Here are 11 crystals of space group I4_1/amd that contain oxygen. The columns show minimum direct gaps. These are calculated values. The method is WC, and the program is FLEUR. A separate method was used for the structures. They were relaxed with PBE first. The mean atomic mass is known from the formula alone. The calculations do not produce it.

| crystal | mean atomic mass (u) | minimum direct gap (eV) |
|---|---|---|
| HfO2 | 70.2 | 4.6 |
| NaScO2 | 25.0 | 3.5 |
| TiO2 | 26.6 | 2.4 |
| ZrO2 | 41.1 | 4.1 |
| ZrSiO4 | 30.6 | 4.8 |
| NaLuO2 | 57.5 | 3.7 |
| HfSiO4 | 45.1 | 5.6 |
| NaYO2 | 36.0 | 4.1 |
| LiInO2 | 38.4 | 2.3 |
| SnSiO4 | 35.1 | 1.9 |
| SnO2 | 50.2 | 1.5 |

The mean atomic mass and the minimum direct gap show no clear relation in this table. HfSiO4 has the largest minimum direct gap in the table, at 5.6 eV. SnO2 has the smallest, at 1.5 eV. One element moves down its group in TiO2 2.4 eV, ZrO2 4.1 eV, HfO2 4.6 eV. Each step raises the minimum direct gap.